Substitution energy and maximum gap near the Fermi level of point defects in crystals that contain silicon

In this example, 12 point defects in crystals that contain silicon are compared. Their substitution energy and maximum gap near the Fermi level were calculated with PBE, using VASP.

```json
[
  {"crystal": "TiSiO4", "crystal structure": "P2", "defect": "In-doped, cell of 36 atoms", "substitution energy (eV)": 7.4, "max. gap near the Fermi level (eV)": 3.611},
  {"crystal": "HfSiSn2O8", "crystal structure": "C2/m", "defect": "Ge-doped, cell of 36 atoms", "substitution energy (eV)": 0.1, "max. gap near the Fermi level (eV)": 2.125},
  {"crystal": "Li4SiGeS6", "crystal structure": "Cm", "defect": "Mg-doped, cell of 36 atoms", "substitution energy (eV)": 0.5, "max. gap near the Fermi level (eV)": 1.587},
  {"crystal": "SiGeO4", "crystal structure": "C222_1", "defect": "P-doped, cell of 24 atoms", "substitution energy (eV)": 5.1, "max. gap near the Fermi level (eV)": 1.570},
  {"crystal": "TiSi2O6", "crystal structure": "C2", "defect": "P-doped, cell of 36 atoms", "substitution energy (eV)": 6.0, "max. gap near the Fermi level (eV)": 1.336},
  {"crystal": "TiSi4C5", "crystal structure": "R3m", "defect": "P-doped, cell of 40 atoms", "substitution energy (eV)": 1.4, "max. gap near the Fermi level (eV)": 1.203},
  {"crystal": "Si5Ge", "crystal structure": "C2/m", "defect": "Sn-doped, cell of 24 atoms", "substitution energy (eV)": 0.6, "max. gap near the Fermi level (eV)": 0.472},
  {"crystal": "Si3Ge7", "crystal structure": "R3m", "defect": "B-doped, cell of 30 atoms", "substitution energy (eV)": 0.9, "max. gap near the Fermi level (eV)": 0.373},
  {"crystal": "Si", "crystal structure": "diamond", "defect": "C-doped, cell of 54 atoms", "substitution energy (eV)": 1.6, "max. gap near the Fermi level (eV)": 0.319},
  {"crystal": "Si3Ge2", "crystal structure": "C2/m", "defect": "Mg-doped, cell of 30 atoms", "substitution energy (eV)": 1.9, "max. gap near the Fermi level (eV)": 0.308},
  {"crystal": "SiC", "crystal structure": "R-3m", "defect": "Ga-doped, cell of 28 atoms", "substitution energy (eV)": 1.4, "max. gap near the Fermi level (eV)": 0.233},
  {"crystal": "Si5Ge7", "crystal structure": "P3m1", "defect": "Al-doped, cell of 36 atoms", "substitution energy (eV)": 0.2, "max. gap near the Fermi level (eV)": 0.220}
]
```

Of all crystals in the table, In-doped TiSiO4 has the largest maximum gap near the Fermi level, 3.611 eV, while Al-doped Si5Ge7 has the smallest maximum gap near the Fermi level, 0.220 eV. The maximum gap near the Fermi level does not follow the substitution energy in any clear way for the crystals listed here. The table can be split into the 4 crystals that contain oxygen and the rest. The mean maximum gap near the Fermi level is 2.160 eV for the first group and 0.589 eV for the second.

Only neutral defects are treated, and each energy is given relative to the pure elements with which atoms are exchanged.